### Formation energy, mean nearest-neighbour distance and density for a set of crystals that contain niobium

For this exercise we computed the formation energy, mean nearest-neighbour distance and density of 11 crystals that contain niobium with LDA, using VASP, and collected the results in the following table.

```
crystal     structure  formation energy (eV/atom)  mean nearest-neighbour distance (Å)  density (g/cm³)
NbVO4          Pmn2_1                     -2.8862                                1.927             5.48
Ti2Nb2C3N      I4/mmm                     -1.0946                                2.151             6.74
Nb2VB3         I4/mmm                     -0.4983                                2.181             6.72
Sr2LaNbO6        Amm2                     -3.2145                                2.071             5.00
Li2NbVO6          R-3                     -2.7519                                1.884             4.42
TaNbAl2O8       I-4m2                     -3.2082                                1.770             6.07
TaNb5Sb6           Cm                     -0.1932                                2.761             9.33
Ta2Nb2AsP3         C2                     -0.9687                                2.513             9.46
NbAlCo6        P4/mmm                     -0.2651                                2.448             9.09
TaNbC2            P-6                     -0.0955                                2.142            10.50
NbInPb2O6        Amm2                     -2.1196                                2.022             8.60
```

- Crystals with a higher formation energy tend to have a larger mean nearest-neighbour distance as well.
- Not every pair follows the trend. Compare TaNbC2 and Ta2Nb2AsP3: the formation energy is -0.0955 eV/atom for TaNbC2 and -0.9687 eV/atom for Ta2Nb2AsP3, while the mean nearest-neighbour distance is 2.142 Å and 2.513 Å, so here the mean nearest-neighbour distance is smaller for the crystal whose formation energy is higher.
- Compare also Li2NbVO6 with Sr2LaNbO6. Although Li2NbVO6 has the higher formation energy, -2.7519 eV/atom as opposed to -3.2145 eV/atom, the mean nearest-neighbour distance of Li2NbVO6 is smaller: 1.884 Å against 2.071 Å for Sr2LaNbO6.

Volumes calculated with LDA are usually slightly smaller than measured, which makes the densities slightly too high.